## Calculated formation energy, volume per atom, minimum direct gap and density of crystals that contain magnesium

Calculations with PBE+D3(BJ), run in CP2K, supplied the formation energy, volume per atom, minimum direct gap and density of the 9 crystals that contain magnesium collected in the table below.

```json
[
  {"crystal": "MgSiO3 (R3c)", "formation energy (eV/atom)": -2.6541, "volume per atom (Å³)": 8.5, "minimum direct gap (eV)": 5.2, "density (g/cm³)": 3.91},
  {"crystal": "Li2MgGeO4 (C2/m)", "formation energy (eV/atom)": -2.1684, "volume per atom (Å³)": 9.0, "minimum direct gap (eV)": 3.3, "density (g/cm³)": 4.05},
  {"crystal": "MgO (P6_3/mmc)", "formation energy (eV/atom)": -2.6460, "volume per atom (Å³)": 11.4, "minimum direct gap (eV)": 3.2, "density (g/cm³)": 2.93},
  {"crystal": "MgAlSe2I (P2/m)", "formation energy (eV/atom)": -0.7155, "volume per atom (Å³)": 27.2, "minimum direct gap (eV)": 1.4, "density (g/cm³)": 4.10},
  {"crystal": "Mg2SnS3 (Immm)", "formation energy (eV/atom)": -1.1399, "volume per atom (Å³)": 20.1, "minimum direct gap (eV)": 1.2, "density (g/cm³)": 3.62},
  {"crystal": "MgZn2CdSe4 (Cm)", "formation energy (eV/atom)": -0.7489, "volume per atom (Å³)": 25.2, "minimum direct gap (eV)": 1.2, "density (g/cm³)": 4.80},
  {"crystal": "MgAg2GeS4 (I-4)", "formation energy (eV/atom)": -0.5993, "volume per atom (Å³)": 22.2, "minimum direct gap (eV)": 1.2, "density (g/cm³)": 4.11},
  {"crystal": "NaMgAs (P4/nmm)", "formation energy (eV/atom)": -0.6492, "volume per atom (Å³)": 22.4, "minimum direct gap (eV)": 1.1, "density (g/cm³)": 3.02},
  {"crystal": "MgInSe2I (P2/m)", "formation energy (eV/atom)": -0.6569, "volume per atom (Å³)": 28.9, "minimum direct gap (eV)": 0.8, "density (g/cm³)": 4.87}
]
```

The volume per atom spans a range from 8.5 Å³ for MgSiO3 up to 28.9 Å³ for MgInSe2I. In most cases, the crystals with the larger volume per atom turn out to be the ones with the smaller minimum direct gap.

The comparison between MgAlSe2I and Mg2SnS3 breaks the pattern. The volume per atom is 27.2 Å³ for MgAlSe2I and 20.1 Å³ for Mg2SnS3, but the minimum direct gap of MgAlSe2I, 1.4 eV, is larger than the 1.2 eV found for Mg2SnS3. A mean volume per atom of 9.6 Å³ for the 3 crystals that contain oxygen stands against 24.3 Å³ for all the others.